The table below lists 11 crystals that contain nitrogen with their density and Fermi velocity, all of them calculated with LDA in SIESTA.

```
crystal            density (g/cm³)  mean Fermi velocity (×10⁵ m/s)
HfTiN2 (R3m)                   8.2                             4.8
MgN2 (I4/mmm)                  3.0                             4.3
B2SbN (R3m)                    5.6                             4.6
VWN (R3m)                     12.6                             3.5
Zr2SN (R-3m)                   6.6                             5.9
MoN (NiAs type)                9.4                             7.0
In2CN (R-3m)                   8.2                             5.3
FeN (zinc blende)              6.5                             3.7
GaSbAsN (R3m)                  6.1                             6.1
MoN (rock salt)                9.3                             6.2
GaBAsN (Pmm2)                  5.3                             5.6
```

If you run down the column, VWN has the highest density at 12.6 g/cm³, and MgN2 has the lowest at 3.0 g/cm³. Sorting by density leaves the Fermi velocities scattered, so for this set there is no clear link between them. Zr2SN and FeN have nearly the same density, 6.6 g/cm³ and 6.5 g/cm³, yet their Fermi velocities are clearly apart, at 5.9 ×10⁵ m/s and 3.7 ×10⁵ m/s.